**Computed surface energy and electron affinity for films with (100) faces**

Below are the surface energy and electron affinity of 16 films with (100) faces. All values come from calculations with PBEsol in the unnamed code.

```
crystal,crystal structure,film,surface energy (J/m²),electron affinity (eV)
Bi2Se3(100),Pnma,11.7 Å,0.15,4.4
Ag2SnSeS2(100),Cmc2_1,12.2 Å,0.19,4.5
InTlS2(100),I4/mcm,7.7 Å,0.20,4.7
KAgTe(100),P4/nmm,9.4 Å,0.30,2.6
SrS3(100),Aea2,6.7 Å,0.31,3.7
Ba2HfSe4(100),I4/mmm,5.1 Å,0.32,3.2
SrO2(100),Cmcm,5.2 Å,0.39,1.5
In2BAs3(100),Imm2,9.8 Å,0.41,4.2
CsRbO2(100),Imm2,6.3 Å,0.41,1.3
Cu2GeS3(100),Imm2,9.4 Å,0.42,4.9
Li3SbO4(100),I4/mmm,10.4 Å,0.66,4.0
SrBiIO2(100),Cmcm,5.9 Å,0.74,3.7
CaLi2SiO4(100),I-42m,5.0 Å,1.00,3.1
YNbO4(100),P2_1,10.2 Å,1.04,4.1
LaSbO4(100),Pbcn,8.1 Å,1.17,4.1
SiGeN2O(100),P2_1,14.4 Å,1.74,3.8
```

Among these crystals, SiGeN2O(100) has the highest surface energy, at 1.74 J/m², while Bi2Se3(100) has the lowest, at 0.15 J/m². No clear link between the electron affinity and the surface energy appears among these crystals.